To get a feel for how such data can be read, we start from a table of 13 crystals of space group I-4m2. Their static permittivity, maximum zone-centre phonon frequency without LO shift, density and mean nearest-neighbour distance were calculated with r2SCAN in the unnamed plane-wave code.

| crystal | static relative permittivity | max. phonon at Γ, no LO shift (cm⁻¹) | density (g/cm³) | mean nearest-neighbour distance (Å) |
|---|---|---|---|---|
| Hf2SiGeO8 | 13.0 | 988 | 7.24 | 1.7543 |
| ZrHfO4 | 13.9 | 637 | 6.51 | 2.0661 |
| SiGeSn2O8 | 14.1 | 970 | 5.87 | 1.7513 |
| AlGa4N5 | 9.5 | 783 | 5.58 | 1.9305 |
| BeCd2Se2S | 9.5 | 486 | 5.00 | 2.4174 |
| Zr2SiGeO8 | 13.8 | 974 | 5.00 | 1.7579 |
| MgCd2Se2S | 8.4 | 310 | 4.54 | 2.5645 |
| Ti2SiGeO8 | 32.5 | 980 | 4.46 | 1.7255 |
| Ga2InP3 | 12.0 | 364 | 4.37 | 2.4023 |
| Si4SnC5 | 10.6 | 896 | 4.26 | 1.9234 |
| Al3SbAs2 | 10.8 | 374 | 3.91 | 2.5092 |
| AlGa4P5 | 11.0 | 465 | 3.77 | 2.3628 |
| Al3As2P | 10.0 | 434 | 3.28 | 2.4207 |

- If we sort the table by static permittivity, Ti2SiGeO8 comes out on top with 32.5, and MgCd2Se2S sits at the bottom with 8.4.
- In most cases, the crystal with the larger mean nearest-neighbour distance of a pair is also the one whose static permittivity is lower, so one property tends to fall as the other rises.
- We should not expect the rule to hold for every pair. For Al3SbAs2 and AlGa4N5, the mean nearest-neighbour distance values are 2.5092 Å and 1.9305 Å, so Al3SbAs2 has the larger one, but the static permittivity values are 10.8 and 9.5, and the static permittivity of Al3SbAs2 is higher.